Computed formation energy and band gap of selected crystals of space group P1

Listed here are the formation energy and band gap of 13 crystals of space group P1, as obtained from PBE calculations run in CP2K. The mean atomic mass in the table is not a result of the calculations. It follows directly from the formula. With PBE, calculated band gaps usually come out smaller than the measured values.

```
crystal       formation energy (eV/atom)  mean atomic mass (u)  band gap (eV)
SnPbTeSe                         −0.4096                 133.1            0.0
Ru2Os2GeSn3                       0.3107                 126.4            0.0
AlGaIn3Sb5                       −0.1246                 105.0            0.0
ZrHfCN                           −1.2866                  73.9            0.0
NbWMo2Si4Ge4                     −0.2636                  72.6            0.0
ZnAl6In3                          0.1084                  57.2            0.0
Sn4S3O5                          −0.7800                  54.3            0.2
ZrWO5                            −2.6473                  50.7            1.9
Ge2SnS4O2                        −0.5741                  47.1            1.3
Ca4Zr4S11O                       −1.8887                  44.7            1.4
Si20Ge2SnPb                       0.0990                  43.0            0.2
HfSi2GeO8                        −2.4854                  36.3            3.8
Ca2Al7GaO14                      −2.8863                  23.4            3.7
```

Crystals with a higher formation energy mostly have a smaller band gap. One exception is Si20Ge2SnPb. Its formation energy is higher than that of ZrHfCN (0.0990 eV/atom against −1.2866 eV/atom), and still its band gap, at 0.2 eV, is larger than that of ZrHfCN, at 0.0 eV.